Computed ionisation energy, mean nearest-neighbour distance, band gap and surface energy for films that contain oxygen

Calculations with PBEsol in GPAW provided the ionisation energy, mean nearest-neighbour distance, band gap and surface energy of the 10 films that contain oxygen listed here.

```
crystal	crystal structure	film	ionisation energy (eV)	mean nearest-neighbour distance (Å)	band gap (eV)	surface energy (J/m²)
Sr2TiSnO6(100)	I4/m	11.2 Å	6.327	2.046	2.771	1.1
ZnSiO3(11-20)	R3m	9.4 Å	6.721	1.753	2.640	0.0
In2O3(0001)	P3_121	7.4 Å	6.824	2.064	0.785	1.3
Al2SiO5(001)	Cmcm	13.6 Å	7.887	1.777	4.831	1.5
GeO2(100)	P4_2/mnm	8.8 Å	8.444	1.863	2.130	1.1
Pb2O3(010)	Cmcm	5.5 Å	5.505	2.205	1.635	0.3
HfSnO4(100)	Cmmm	6.8 Å	7.780	2.001	1.807	0.9
Cs2O(11-20)	R-3m	8.2 Å	2.123	2.626	0.838	0.2
Na2SO4(010)	Fddd	9.8 Å	6.604	1.729	4.496	0.4
TaBiO4(110)	I4_1/amd	5.3 Å	7.486	1.911	3.134	0.6
```

As a tendency, the band gap is smaller for the crystals with a larger mean nearest-neighbour distance. Sr2TiSnO6(100) and GeO2(100) run against this tendency. The mean nearest-neighbour distance is 2.046 Å for Sr2TiSnO6(100) and 1.863 Å for GeO2(100), but the band gap of Sr2TiSnO6(100), 2.771 eV, is larger than that of GeO2(100), 2.130 eV. The same holds for TaBiO4(110) relative to ZnSiO3(11-20): the mean nearest-neighbour distance is larger for TaBiO4(110) (1.911 Å vs. 1.753 Å), whereas the band gap is larger (3.134 eV vs. 2.640 eV). The mean nearest-neighbour distance hardly distinguishes ZnSiO3(11-20) from Na2SO4(010), at 1.753 Å and 1.729 Å. The band gap, at 2.640 eV and 4.496 eV, does.